**Calculated mean nearest-neighbour distance, minimum direct gap and ionisation energy for films with (110) faces**

Here are calculated values for 8 films with (110) faces, covering mean nearest-neighbour distance, minimum direct gap and ionisation energy, obtained with PBEsol using the unnamed plane-wave code.

| crystal | crystal structure | film | mean nearest-neighbour distance (Å) | minimum direct gap (eV) | ionisation energy (eV) |
|---|---|---|---|---|---|
| Si2N2O(110) | Cmc2_1 | 14.1 Å | 1.6590 | 3.9 | 6.757 |
| Pb4TeSe2S(110) | P4mm | 12.3 Å | 2.8425 | 0.7 | 4.449 |
| CuBSe2(110) | I-42d | 9.3 Å | 2.1050 | 1.1 | 5.124 |
| ZrTiO4(110) | C2/m | 3.7 Å | 1.8538 | 3.8 | 7.383 |
| TaAgS3(110) | Cmcm | 9.7 Å | 2.4270 | 0.3 | 5.381 |
| SnO2(110) | Pbcn | 3.7 Å | 1.9785 | 1.7 | 7.711 |
| BeTe(110) | zinc blende | 17.8 Å | 2.4040 | 2.0 | 5.212 |
| ScGa2N3(110) | – | 10 Å, Sc at the surface | 1.9512 | 1.2 | 3.219 |

The mean nearest-neighbour distance is largest for Pb4TeSe2S(110), at 2.8425 Å, and smallest for Si2N2O(110), at 1.6590 Å. On the whole, a larger minimum direct gap goes along with a smaller mean nearest-neighbour distance in this set. One pair that goes against the trend is BeTe(110) and ScGa2N3(110). The minimum direct gap is 2.0 eV for BeTe(110) and 1.2 eV for ScGa2N3(110), while the mean nearest-neighbour distance is 2.4040 Å and 1.9512 Å, so the mean nearest-neighbour distance of BeTe(110) is larger despite its larger minimum direct gap.